We look at 16 crystals of space group P4/mmm. The table gives their maximum atomic spin moments. The values were calculated in FLEUR MaX-R8.1 with PBE. The crystal structures were relaxed beforehand with LDA. The mean atomic mass was worked out from the formula. It is not a result of the calculations.

```
crystal     mean atomic mass (u)  max. spin moment of an atom (μB)
CdCuF4                        42                             0.000
CsCeO2                        76                             0.351
In2CoNi                       87                             0.614
MnIr                         124                             1.140
MnAl2Ni                       42                             1.956
CoPd6Si                       91                             2.128
MnFe3                         56                             2.231
Sr2TiMnO6                     37                             2.436
FeCo2Ni                       58                             2.535
CrAl2Fe                       40                             2.592
Fe2Pd4SiGe                    80                             2.672
Fe3Co2Ni                      57                             2.711
Fe4Co3Pd                      63                             2.745
La2MnAlO6                     46                             2.798
FePd                          81                             2.884
FePd6Si                       90                             3.333
```

FePd6Si has the largest maximum atomic spin moment in the table, 3.333 μB. The smallest maximum atomic spin moment belongs to CdCuF4, with 0.000 μB. In this table, knowing the maximum atomic spin moment does not tell us much about the mean atomic mass. On average, the maximum atomic spin moment is 2.713 μB for the crystals that contain iron, of which there are 8. It is 1.428 μB for the rest.